# Films with (001) faces: calculated ionisation energy and minimum direct gap

The table lists the ionisation energy and minimum direct gap of 11 films with (001) faces, as calculated with LDA in SIESTA 5.4.2. The crystal structures had been relaxed with PBEsol before these calculations were made.

```
crystal,crystal structure,film,ionisation energy (eV),minimum direct gap (eV)
YNbO4(001),P2/c,7.9 Å,7.354,3.648
MgGeO3(001),C2/c,10.2 Å,6.439,2.421
HfTiO4(001),P2_1,5.0 Å,4.871,2.770
ZnWO4(001),P2/c,9.9 Å,7.882,3.021
MgTa2O6(001),P4_2/mnm,9.2 Å,7.688,2.489
AlPO4(001),P2_1,4.5 Å,8.523,5.750
ZrTiO4(001),P2/c,7.6 Å,6.183,2.371
PbTe(001),rock salt,9.6 Å,4.725,0.780
MgSiO3(001),C2/m,5.5 Å,6.696,2.761
Ta3N5(001),Cmcm,10.2 Å,4.819,1.232
Al2Ga2GeO8(001),C2/m,7.6 Å,7.006,1.194
```

For AlPO4(001) a minimum direct gap of 5.750 eV was obtained, the largest in the set, and for PbTe(001) one of 0.780 eV, the smallest. Crystals with a higher ionisation energy tend to have a larger minimum direct gap as well. One exception is given by Al2Ga2GeO8(001), whose ionisation energy (7.006 eV) is higher than that of HfTiO4(001) (4.871 eV) while its minimum direct gap (1.194 eV) is smaller than that of HfTiO4(001) (2.770 eV).